**Calculated formation energy and density for crystals of space group P3m1 that contain selenium**

Calculated values of formation energy and density for 16 crystals of space group P3m1 that contain selenium follow. All runs used PET-MAD-S 1.6 in UPET 0.3.1.

| crystal | formation energy (eV/atom) | density (g/cm³) |
|---|---|---|
| Hg3TeSe2 | −0.230 | 7.753 |
| Zn3Hg3Te4Se2 | −0.414 | 6.790 |
| ZnHgTeSe | −0.451 | 6.760 |
| HgPbSeS | −0.351 | 6.572 |
| ScAuSe2 | −1.052 | 6.360 |
| Mg2Hg4Se3S3 | −0.651 | 6.112 |
| Cu6TeSe5 | −0.170 | 6.107 |
| Zn2Pb2TeSe2S | −0.560 | 5.880 |
| Cd3HgSeS3 | −0.664 | 5.607 |
| Cu4TeSeS2 | −0.207 | 5.554 |
| Cd4Te2SeS | −0.654 | 5.472 |
| ZnCdSe2 | −0.788 | 5.423 |
| Zn4TeSe3 | −0.776 | 5.375 |
| Mg4TeSe2S | −1.399 | 3.179 |
| Mg6Se5S | −1.504 | 3.079 |
| LiScSeS | −1.749 | 3.002 |

The highest formation energy belongs to Cu6TeSe5, the lowest to LiScSeS. As a rule, a higher density goes with a higher formation energy in this table. Compare ScAuSe2 and Cu4TeSeS2: the density is 6.360 g/cm³ against 5.554 g/cm³, the formation energy −1.052 eV/atom against −0.207 eV/atom, so ScAuSe2 combines a higher density with a formation energy that is lower. Averaged over the 3 crystals that contain magnesium, the formation energy is −1.185 eV/atom. The remaining crystals average −0.620 eV/atom.